All values in the table were calculated with PBEsol using VASP 6.6.1. They cover the volume per atom, density and density of states near the Fermi level of 11 crystals of space group P-6m2.

| crystal | volume per atom (Å³) | density (g/cm³) | DOS within 0.2 eV of the Fermi level (states/eV per atom) |
|---|---|---|---|
| LiAl7 | 16.279 | 2.497 | 0.38 |
| MgNiAsCl | 20.573 | 3.902 | 1.02 |
| LuMg6Hf | 22.311 | 4.645 | 0.63 |
| CuScO2 | 12.041 | 4.844 | 0.26 |
| NaYNi4Si2 | 16.129 | 5.184 | 0.60 |
| Ti2AlAs3 | 17.377 | 5.534 | 0.47 |
| MgHgSe2 | 26.415 | 6.017 | 0.10 |
| Lu2MoN2O2 | 12.871 | 9.324 | 0.30 |
| InTl3C3 | 19.419 | 9.333 | 0.20 |
| Co3Cu | 10.577 | 9.433 | 0.98 |
| InAu4Bi | 20.108 | 15.301 | 0.39 |

No systematic dependence of the density of states near the Fermi level on the density is apparent. Calculations of this kind say nothing about synthesisability. Some of the crystals listed are known only on paper.